Crystals of space group Pmma: density, lattice parameter b and volume per atom

The table below lists the density, lattice parameter b and volume per atom of 13 crystals of space group Pmma, calculated with rev-vdW-DF2 in CP2K. The mean atomic mass in the table is not a calculated result but follows directly from the chemical formula.

```
crystal  mean atomic mass (u)  density (g/cm³)  b (Å)  volume per atom (Å³)
TiWSe4                     91             6.99  3.371                  21.7
NbAg                      100             9.50  2.772                  17.5
NbMoS4                     53             4.67  3.270                  18.8
WMoSe4                     99             7.83  3.324                  21.1
AgMo                      102            10.30  2.686                  16.4
SiC                        20             3.09  3.114                  10.8
SnC                        65             5.83  3.572                  18.6
AgW                       146            14.71  2.721                  16.5
AlBSb2                     70             4.32  4.049                  27.0
ReMoS4                     68             6.45  3.135                  17.6
WMoTe4                    132             8.24  3.586                  26.5
GeC                        42             5.53  3.282                  12.7
WMoS4                      68             6.31  3.172                  17.9
```

No crystal here exceeds AgW in density, and none falls below SiC, whose value of 3.09 g/cm³ compares with 14.71 g/cm³ for AgW. Crystals with a higher density tend to have a higher mean atomic mass as well, though the trend is not strict. Compare SnC with AlBSb2. The former has the higher density, 5.83 g/cm³ against 4.32 g/cm³, but its mean atomic mass is lower, 65 u against 70 u. The atoms of AlBSb2 are heavier than those of SnC, yet AlBSb2 is less dense. The explanation is the volume per atom, which is 27.0 Å³ for AlBSb2 and only 18.6 Å³ for SnC. Taking only the 3 crystals that contain silver, the density averages 11.50 g/cm³, whereas the others average 5.93 g/cm³. Going down the group, the density rises without interruption, as the series SiC 3.09 g/cm³, GeC 5.53 g/cm³, SnC 5.83 g/cm³ shows.